**Survey of surface energy and mean nearest-neighbour distance across films with (001) faces**

Calculations with PET-OMat-S in UPET 0.3.1 provided the surface energy and mean nearest-neighbour distance of 9 films with (001) faces, which are presented in the following table.

```
crystal      crystal structure    film  surface energy (J/m²)  mean nearest-neighbour distance (Å)
Ta2VC3(001)               Immm   4.7 Å                  3.092                                2.146
CaBi2(001)                Cmcm   4.5 Å                  0.415                                3.094
CuAg(001)               P2_1/m  17.9 Å                  1.044                                2.592
Co3Ni2(001)               C2/m   7.7 Å                  2.634                                2.411
Fe3Co2(001)             I4/mmm   7.0 Å                  2.690                                2.424
FeSb2(001)                Pnnm   8.3 Å                  0.928                                2.506
SiGeO4(001)            P-42_1m  11.2 Å                  2.299                                1.814
YS(001)              rock salt  13.6 Å                  0.449                                2.722
Ni(001)                    fcc  10.6 Å                  2.445                                2.453
```

On the whole, a larger mean nearest-neighbour distance is accompanied by a lower surface energy. One departure from the trend concerns Fe3Co2(001) and SiGeO4(001). With 2.424 Å against 1.814 Å, Fe3Co2(001) has the larger mean nearest-neighbour distance, but its surface energy (2.690 J/m²) is higher than that of SiGeO4(001) (2.299 J/m²). The mean nearest-neighbour distance ranges from 1.814 Å for SiGeO4(001) to 3.094 Å for CaBi2(001).